### Results for crystals of three elements: band gaps

Using the unnamed code at the DD-RSH-CAM level, we calculated the band gaps of 10 crystals of three elements. The values are listed below. The crystal structures had been relaxed with r2SCAN before these calculations were carried out. Unlike the other columns, the mean atomic mass was not calculated. It is fixed by the formula of each crystal.

| crystal | structure | band gap (eV) | mean atomic mass (u) |
|---|---|---|---|
| SrCd2O3 | Immm | 2.2 | 60.1 |
| ZrCdN2 | P3m1 | 2.4 | 57.9 |
| MgZrN2 | P3m1 | 3.7 | 35.9 |
| ZnBeSe2 | R3m | 3.8 | 58.1 |
| TeSO6 | R-3 | 4.1 | 32.0 |
| GeSnO4 | I4_1md | 4.6 | 42.6 |
| YIn3O6 | R3 | 4.7 | 52.9 |
| SrCa2O3 | Immm | 5.6 | 36.0 |
| HfZnO3 | R-3 | 7.1 | 58.4 |
| MgHfO3 | R-3 | 8.4 | 50.2 |

Of the crystals in the table, MgHfO3 has the largest band gap (8.4 eV) and SrCd2O3 the smallest band gap (2.2 eV). The band gap and the mean atomic mass do not appear to be related in any clear way for these crystals. Averaged over the 7 crystals that contain oxygen, the band gap is 5.2 eV. The remaining crystals average 3.3 eV.